Computed lattice parameter a and band gap for crystals of space group P31m that contain nitrogen

I've put the lattice parameter a and band gap of 11 crystals of space group P31m that contain nitrogen into the table below. The figures come from LDA calculations run in VASP 6.6.1.

| crystal | a (Å) | band gap (eV) |
|---|---|---|
| ScIn5N6 | 6.0618 | 0.78 |
| Al6AsP2N3 | 5.9905 | 0.00 |
| In5BN6 | 5.7924 | 0.24 |
| Sc3Al3In5BN12 | 5.7338 | 1.06 |
| Sc3Al3Ga5BN12 | 5.4684 | 2.44 |
| Al5GaN6 | 5.3748 | 3.96 |
| HfWN | 5.2342 | 0.00 |
| Al5BN6 | 5.2144 | 4.55 |
| HfWCN | 5.1188 | 0.00 |
| B6As2PN3 | 5.0705 | 0.19 |
| AlB5N6 | 4.5633 | 4.89 |

ScIn5N6 has the largest lattice parameter a in the table, at 6.0618 Å, and AlB5N6 the smallest, at 4.5633 Å. There is no obvious link between the lattice parameter a and the band gap here.

Split the table into the 3 crystals that contain indium and the rest, and the mean lattice parameter a is 5.8627 Å in the first group and 5.2544 Å in the second. With a lattice parameter a of 5.2342 Å, HfWN is very close to Al5BN6 at 5.2144 Å. Their band gap is another matter, at 0.00 eV and 4.55 eV respectively. Bear in mind that these calculations say nothing about whether every one of these crystals can be made. Some are known only as predictions.